### Point defects in crystals that contain sulfur: computed substitution energy and maximum gap near the Fermi level

The table lists the substitution energy and maximum gap near the Fermi level of 12 point defects in crystals that contain sulfur, which we calculate with PBE+D3(BJ) in GPAW.

```
crystal     crystal structure                      defect  substitution energy (eV)  max. gap near the Fermi level (eV)
MoSeS                   P-6m2  Cl-doped, cell of 36 atoms                      0.72                                0.24
W2SeS3                  P-6m2  Cl-doped, cell of 36 atoms                      1.62                                0.47
Mo2SeS3                  C2/m   W-doped, cell of 24 atoms                      0.21                                0.71
WMoS4                   P-3m1   V-doped, cell of 48 atoms                      0.08                                0.54
Bi4Te3S3                  R3m  Cl-doped, cell of 30 atoms                     -0.12                                0.31
Mo4Se7S                  P3m1  Cl-doped, cell of 36 atoms                      0.65                                0.59
SbSI                     Pnma  Br-doped, cell of 24 atoms                     -0.20                                1.56
Mo2Se3S                  P3m1  Sc-doped, cell of 24 atoms                      0.31                                0.33
Mo4SeS7                    Pm  Re-doped, cell of 24 atoms                      1.85                                0.58
Ga4SeS3                    Cm  Zn-doped, cell of 32 atoms                      0.83                                0.99
W4Se3S5                  P3m1  Cl-doped, cell of 36 atoms                      1.65                                0.33
HfSn4Se3S7                 Cm  Te-doped, cell of 30 atoms                      0.57                                0.33
```

We find no clear connection between the maximum gap near the Fermi level and the substitution energy here. Re-doped Mo4SeS7 gives the highest substitution energy, 1.85 eV. At the other end, Br-doped SbSI gives -0.20 eV.

The defects are neutral, and their energies refer to atoms exchanged with the pure elements.